Below are the volume per atom and density of 9 crystals that contain barium, as calculated using PET-OMat-S in UPET. Mean atomic masses are taken from the formulae rather than from the calculations. These results say nothing about whether every crystal listed can be synthesised. Some are known only from calculation.

```
crystal      structure  volume per atom (Å³)  density (g/cm³)  mean atomic mass (u)
Ba4Ti3O10         Cmce                 14.39             5.79                  50.2
BaSr2Sn3O9       P-3m1                 14.18             6.35                  54.2
Ba2CaIrO6        Fm-3m                 15.14             6.61                  60.3
BaIn2Si2          P4mm                 32.61             4.31                  84.6
BaHfN2          P4/nmm                 18.25             7.82                  86.0
BaNiPdAs2         P2/m                 21.72             6.92                  90.5
BaNiPdAs2       P2_1/m                 21.78             6.90                  90.5
Ba2Sr2TeSe3     P4/mmm                 36.33             4.65                 101.8
BaFe4Sb12         Im-3                 23.15             7.69                 107.2
```

There is a general tendency for the volume per atom to be larger where the mean atomic mass is higher. This does not hold for every pair. BaNiPdAs2 (P2/m) has the higher mean atomic mass (90.5 u against 84.6 u for BaIn2Si2), yet its volume per atom is smaller: 21.72 Å³ against 32.61 Å³. The largest volume per atom belongs to Ba2Sr2TeSe3 (36.33 Å³) and the smallest to BaSr2Sn3O9 (14.18 Å³). Averaged over the 3 crystals that contain oxygen, the volume per atom is 14.57 Å³. For the others the mean is 25.64 Å³. BaIn2Si2 and BaHfN2 are almost level on mean atomic mass, at 84.6 u and 86.0 u, yet the volume per atom is 32.61 Å³ for the one and 18.25 Å³ for the other.